**Table: distance to the site's neighbours, density of states near the Fermi level and change in volume per atom of point defects in crystals that contain niobium**

Below are the distance to the site's neighbours, density of states near the Fermi level and change in volume per atom of 12 point defects in crystals that contain niobium. All values come from PBE+D3(BJ) calculations run in GPAW 26.7.0.

| crystal | crystal structure | defect | mean distance to neighbours (Å) | DOS within 0.4 eV of the Fermi level (states/eV per atom) | change in volume (%) |
|---|---|---|---|---|---|
| NbWSe2S2 | P3m1 | 25% Cl | 2.5165 | 0.20 | -1.367 |
| NbWTeSe3 | Pm | 16.7% P | 2.4461 | 0.42 | -1.300 |
| NbWSe4 | P-3m1 | P-doped, cell of 36 atoms | 2.4360 | 0.40 | -0.432 |
| NbWS4 | P-6m2 | 25% Cl, +3% biaxial strain in the (0001) plane | 2.5722 | 0.73 | -0.102 |
| Nb2WMoS8 | P3m1 | 12.5% Ta | 2.4471 | 0.35 | 0.029 |
| NbMoSe4 | P-3m1 | 25% Ta | 2.5802 | 0.37 | 0.096 |
| Nb2Mo2Se3S5 | P3m1 | 11.1% Sb | 2.9523 | 0.41 | 0.167 |
| NbTeSe | P3m1 | 25% Sb | 2.9033 | 0.77 | 0.202 |
| NbWSeS3 | P3m1 | 16.7% Br | 2.6634 | 0.52 | 1.069 |
| NbS2 | CdI2 type | Br-doped, +1% biaxial strain in the (0001) plane, cell of 27 atoms | 2.7182 | 0.40 | 1.661 |
| TaNbSe2S2 | P-6m2 | Sb-doped, cell of 24 atoms | 2.6416 | 0.53 | 3.268 |
| HfNbS4 | P-3m1 | 25% Bi | 3.0289 | 0.42 | 8.717 |

Of the crystals in the table, HfNbS4 with 25% Bi has the largest change in volume per atom, at 8.717 %, and NbWSe2S2 with 25% Cl has the smallest change in volume per atom, at -1.367 %. Crystals with a larger distance to the site's neighbours tend to have a larger change in volume per atom as well, though not without exception.

Compare Nb2Mo2Se3S5 with 11.1% Sb and Sb-doped TaNbSe2S2: the distance to the site's neighbours is 2.9523 Å for Nb2Mo2Se3S5 with 11.1% Sb and 2.6416 Å for Sb-doped TaNbSe2S2, so Nb2Mo2Se3S5 with 11.1% Sb has the larger distance to the site's neighbours. Its change in volume per atom is nevertheless smaller, at 0.167 % against 3.268 %. Averaged over the 6 crystals that contain tungsten, the change in volume per atom is -0.351 %. For the rest of the table the mean is 2.352 %.